Computed volume per atom and density of states near the Fermi level for crystals of space group Pmmm

The table lists volume per atom and density of states near the Fermi level for 7 crystals of space group Pmmm. We compute all values with PBEsol in VASP 6.6.1.

```
crystal,volume per atom (Å³),DOS within 0.2 eV of the Fermi level (states/eV per atom)
Na6CS,26.3,0.304
Ti4AlGa3,15.3,0.769
MnFePt2,13.6,1.013
Cu3Pd,12.2,0.313
Mn2Ni5Pt,11.4,1.100
Ti2Nb2CN3,10.1,0.399
Ti2NbVN4,9.4,0.548
```

We find no clear link between the density of states near the Fermi level and the volume per atom for these crystals. The volume per atom is largest for Na6CS (26.3 Å³) and smallest for Ti2NbVN4 (9.4 Å³).